In this exercise we look at 6 crystals that contain vanadium. For each one, the maximum atomic spin moment and density of states near the Fermi level were calculated with r2SCAN+rVV10, using VASP 6.6.1. Keep in mind that the geometries come from an earlier relaxation with r2SCAN+D3(BJ).

```
crystal	structure	max. spin moment of an atom (μB)	DOS within 0.2 eV of the Fermi level (states/eV per atom)
VTe2	CdI2 type	1.6	0.7
VSnSe4	P2/m	1.5	0.5
VReTe2S2	P-6m2	1.0	0.3
VSnSe2S2	P3m1	1.4	0.3
VP2S6	R3	1.4	0.3
VS2	P6_3/mmc	1.0	0.2
```

In most rows, the density of states near the Fermi level is higher when the maximum atomic spin moment is larger. This is a tendency rather than a strict rule.